For 7 crystals of space group F222, the volume per atom and density were calculated with PBE using the unnamed code and are given below. The mean atomic mass is derived from the composition and does not depend on the calculations.

| crystal | volume per atom (Å³) | mean atomic mass (u) | density (g/cm³) |
|---|---|---|---|
| Ca2H5 | 13.3 | 12.17 | 1.5 |
| Nb2SiO2 | 20.9 | 49.18 | 3.9 |
| ZrTiSi4 | 15.5 | 41.91 | 4.5 |
| Zr5Cl | 25.8 | 81.93 | 5.3 |
| TiTaSi4 | 14.4 | 56.86 | 6.5 |
| Zn5BiO | 18.6 | 78.84 | 7.0 |
| Au2TeS3 | 22.8 | 102.95 | 7.5 |

- The density and the mean atomic mass tend to rise together: a higher density usually comes with a higher mean atomic mass.
- The tendency fails for ZrTiSi4 and Nb2SiO2. Although ZrTiSi4 has the higher density, 4.5 g/cm³ against 3.9 g/cm³, its mean atomic mass of 41.91 u is lower than the 49.18 u of Nb2SiO2.
- The lower density of Nb2SiO2 comes from its volume per atom of 20.9 Å³, compared with 15.5 Å³ for ZrTiSi4. This outweighs its heavier atoms.
- In this set, Ca2H5 has the lowest density, 1.5 g/cm³, and Au2TeS3 the highest, 7.5 g/cm³.